Computed effective hole mass and minimum direct gap of crystals that contain lead

This table collects calculated effective hole mass and minimum direct gap for 15 crystals that contain lead. The method throughout is GLLB-SC, and the program is GPAW. Before these calculations, the structures had been relaxed with another method, PBE. The mean atomic mass is not a result of the calculations. It follows directly from the chemical formula.

```
crystal              hole mass (mₑ)  mean atomic mass (u)  minimum direct gap (eV)
Pb3TeSe2 (Immm)               0.154                   151                     1.06
CdPbS2 (P3m1)                 0.852                    96                     3.11
SiGePb2C4 (P3m1)              0.139                    70                     0.46
PbTiO3 (P4mm)                 0.724                    61                     4.20
Pb8Te3Se4S (P3m1)             0.971                   149                     1.83
Zn5PbSe6 (P3m1)               0.516                    84                     2.03
Cd3PbSe2S2 (Pm)               0.977                    96                     2.16
CaTi2PbO6 (P4mm)              0.936                    44                     4.63
PbCl2 (rutile)                1.260                    93                     5.34
TiPb3F10 (Pmmm)               2.154                    61                     3.33
PbClF (P4/nmm)                1.058                    87                     6.07
PbSe (rock salt)              0.165                   143                     1.10
SrPbPI (Pmm2)                 1.008                   113                     1.86
CaPbTe2 (P4/mmm)              0.160                   126                     1.81
Cs2BaPbCl6 (P4/mmm)           0.441                    82                     4.75
```

Among these crystals the effective hole mass is largest for TiPb3F10 and smallest for SiGePb2C4, with values of 2.154 mₑ and 0.139 mₑ. As a rule, crystals with a larger minimum direct gap also have a larger effective hole mass, though the tendency is not strict. One exception is Cs2BaPbCl6. Its minimum direct gap is larger than that of SrPbPI (4.75 eV against 1.86 eV), yet its effective hole mass is smaller (0.441 mₑ against 1.008 mₑ). The minimum direct gap hardly differs between Pb8Te3Se4S and CaPbTe2, at 1.83 eV and 1.81 eV. Their effective hole masses, 0.971 mₑ and 0.160 mₑ, differ clearly. Of the crystals listed, 3 contain titanium. Their mean effective hole mass is 1.271 mₑ, while that of the others is 0.642 mₑ.